### Calculated band gaps of crystals of space group I-42m

The calculations cover 19 crystals of space group I-42m. They were run with LDA in CP2K. The table collects the resulting band gaps. Before these calculations, all structures had been relaxed with PBEsol. The mean atomic mass follows from the formula, not from the calculations.

| crystal | band gap (eV) | mean atomic mass (u) |
|---|---|---|
| LaTiAl2O6 | 0.000 | 33.67 |
| Na2FeSnS4 | 0.000 | 43.60 |
| Ga4GeSn3 | 0.000 | 88.46 |
| Ga4Sn3Pb | 0.000 | 105.28 |
| MnCu2SnS4 | 0.000 | 53.62 |
| YTlSn2O6 | 0.000 | 62.67 |
| CoCu2SnS4 | 0.000 | 54.12 |
| AlGaIn10N12 | 0.000 | 58.87 |
| CsYSn2O6 | 0.756 | 55.52 |
| AlGaAg2S4 | 0.783 | 55.09 |
| RbYSn2O6 | 1.190 | 50.78 |
| Na2MnGeS4 | 1.251 | 37.72 |
| NaLaTi2O6 | 1.996 | 35.36 |
| ScAl2BiO6 | 2.340 | 40.39 |
| ZrTi3O8 | 2.394 | 30.23 |
| LaScAl2O6 | 2.974 | 33.38 |
| Zr3TiO8 | 3.317 | 37.46 |
| LaYAl2O6 | 3.491 | 37.78 |
| Na3VO4 | 3.811 | 22.99 |

Compare Na2MnGeS4 with Zr3TiO8. The mean atomic mass is almost equal, 37.72 u against 37.46 u. The band gap, however, is 1.251 eV against 3.317 eV. Crystals with a higher mean atomic mass mostly have a smaller band gap. This is a tendency, not a strict rule.

An exception appears with RbYSn2O6 and LaTiAl2O6. Of the two, RbYSn2O6 has the higher mean atomic mass: 50.78 u versus 33.67 u. Its band gap, however, is larger: 1.190 eV versus 0.000 eV. We see the same break with CsYSn2O6 and Na2FeSnS4. For CsYSn2O6, the mean atomic mass is 55.52 u. For Na2FeSnS4, it is 43.60 u. So CsYSn2O6 has the higher mean atomic mass of the two. Still, its band gap is larger: 0.756 eV for CsYSn2O6 and 0.000 eV for Na2FeSnS4. Among the crystals that contain tin, 8 in all, the mean band gap is 0.243 eV. Among the remaining ones it is 2.032 eV.

LDA tends to give band gaps below the measured values. Not every crystal in this list is known to be makeable. Calculations of this kind do not settle that. A few exist only on paper.